Maximum atomic spin moment and density of states near the Fermi level of point defects in crystals that contain cobalt

For 13 point defects in crystals that contain cobalt, we calculated maximum atomic spin moment and density of states near the Fermi level with PBEsol in VASP. The results are in the table.

| crystal | crystal structure | defect | max. spin moment of an atom (μB) | DOS within 0.4 eV of the Fermi level (states/eV per atom) |
|---|---|---|---|---|
| MnBe2Co | Heusler | Al-doped, cell of 32 atoms | 2.6 | 0.453 |
| BaCoO3 | P6_3/mmc | O vacancy, cell of 29 atoms | 0.9 | 0.467 |
| CaCo2P2 | I4/mmm | P-on-Co antisite, cell of 25 atoms | 0.5 | 0.588 |
| CaCo2As2 | I4/mmm | 25% Cu | 0.7 | 0.621 |
| TiAl2Co2 | I4mm | 25% Ge | 0.2 | 0.777 |
| CoCu4 | C2/m | 12.5% Ni | 1.5 | 0.793 |
| Fe3Co4Ni5 | Pmm2 | 25% Au | 2.9 | 0.848 |
| Fe3Co | R-3m | 20% Ni | 2.4 | 0.866 |
| Co4SiGe | Pmc2_1 | Ge-on-Co antisite (next to 8 Co, 2 Ge and 3 Si), cell of 24 atoms | 0.7 | 0.894 |
| Zn2Co3 | P3m1 | 5.56% Al | 1.5 | 0.894 |
| Co | hcp | 6.25% Ge | 1.6 | 1.024 |
| FeCo3 | Cu3Au type | Co vacancy, cell of 31 atoms | 2.6 | 1.188 |
| CoCu2 | fluorite | 25% Ru | 1.4 | 1.234 |

Across the table, the density of states near the Fermi level ranges from 0.453 states/eV per atom for Al-doped MnBe2Co to 1.234 states/eV per atom for CoCu2 with 25% Ru. We see no clear link between the maximum atomic spin moment and the density of states near the Fermi level here.